The band gaps of 10 crystals of space group P2/m were calculated with G0W0@PBE in ABINIT, and the results are collected in the following table. We start from structures that had already been relaxed with PBE+D3(BJ). Unlike the other columns, the mean atomic mass needs no calculation of this kind, since it follows from the formula.

| crystal | band gap (eV) | mean atomic mass (u) |
|---|---|---|
| ZrPtS4 | 1.244 | 69 |
| PtSnS4 | 1.535 | 74 |
| HfSeS | 1.107 | 97 |
| InCuCl4 | 1.665 | 53 |
| MgCdCl4 | 6.131 | 46 |
| ZrHfS4 | 1.549 | 66 |
| MgZnCl4 | 6.483 | 39 |
| HfPtSe2S2 | 1.197 | 99 |
| GeSnS4 | 1.529 | 53 |
| LiInI2Br2 | 2.712 | 89 |

There is a general tendency for the mean atomic mass to be lower in crystals whose band gap is larger, even if not every pair follows it. One exception is LiInI2Br2 compared with GeSnS4. Its band gap of 2.712 eV exceeds the 1.529 eV of GeSnS4, while its mean atomic mass of 89 u is higher than the 53 u of GeSnS4.